### Change in volume per atom and distance to the site's neighbours of indium-doped crystals

For 10 indium-doped crystals I calculated the change in volume per atom and distance to the site's neighbours with CHGNet 0.3.0, using the chgnet package, and collected the results below.

| crystal | crystal structure | defect | change in volume (%) | mean distance to neighbours (Å) |
|---|---|---|---|---|
| ZrTiPb2O6 | I4mm | In-doped, cell of 30 atoms | 0.660 | 2.22 |
| CdSnO3 | R32 | In-doped, cell of 30 atoms | 0.358 | 2.23 |
| CdS | wurtzite | In-doped, cell of 36 atoms | 0.258 | 2.52 |
| CdHg2S3 | P3m1 | In-doped, cell of 24 atoms | -0.204 | 2.53 |
| Si3Ge2 | Cm | In-doped, cell of 30 atoms | 2.006 | 2.60 |
| Al2CdSe4 | I4_1/amd | In-doped, cell of 28 atoms | 0.735 | 2.65 |
| GeSnTeSe | R3m | In-doped, cell of 28 atoms | 3.311 | 2.66 |
| Ga2SbAs | P-4m2 | In-doped, cell of 32 atoms | 1.307 | 2.73 |
| Ga2CdTe4 | I-4 | In-doped, cell of 35 atoms | -0.118 | 2.87 |
| Mg2ZnCd2HgTe6 | C2 | In-doped, cell of 36 atoms | 0.395 | 2.88 |

In-doped GeSnTeSe has the largest change in volume per atom in the table at 3.311 %, and In-doped CdHg2S3 the smallest at -0.204 %. Sorting by distance to the site's neighbours tells little about change in volume per atom. The two look unrelated in this set. A similar distance to the site's neighbours doesn't mean a similar change in volume per atom. In-doped Al2CdSe4 has 2.65 Å and In-doped GeSnTeSe has 2.66 Å, but their change in volume per atom comes out at 0.735 % and 3.311 %.